# Crystals that contain iron: degree of spin polarisation near the Fermi level, maximum atomic spin moment and density of states near the Fermi level

The table holds calculated degree of spin polarisation near the Fermi level, maximum atomic spin moment and density of states near the Fermi level. It covers 6 crystals that contain iron. The calculations used PBE in VASP. Mean atomic mass comes from the chemical formula alone, not from the calculations.

| crystal | mean atomic mass (u) | degree of spin polarisation (%) | max. spin moment of an atom (μB) | DOS within 0.2 eV of the Fermi level (states/eV per atom) |
|---|---|---|---|---|
| Fe2CoNi2Pt3 (Pmm2) | 109 | 49.5 | 3.057 | 0.661 |
| Fe2CoPt (Immm) | 91 | 71.0 | 2.804 | 0.962 |
| FeMoAs2 (Pmn2_1) | 75 | 57.1 | 1.941 | 0.587 |
| La2Al3Fe (R-3m) | 69 | 28.4 | 2.427 | 0.868 |
| FeCo3 (P4/mmm) | 58 | 68.0 | 2.572 | 1.071 |
| LiFePd2O4 (C2/m) | 42 | 26.5 | 1.957 | 0.490 |

- There is a positive tendency. Where the degree of spin polarisation near the Fermi level is higher, the density of states near the Fermi level is mostly higher too.
- An exception: FeMoAs2 has a higher degree of spin polarisation near the Fermi level than La2Al3Fe (57.1 % against 28.4 %). Its density of states near the Fermi level is lower all the same (0.587 states/eV per atom against 0.868 states/eV per atom).
- FeCo3 has the highest density of states near the Fermi level in the table, 1.071 states/eV per atom. LiFePd2O4 has the lowest density of states near the Fermi level, 0.490 states/eV per atom.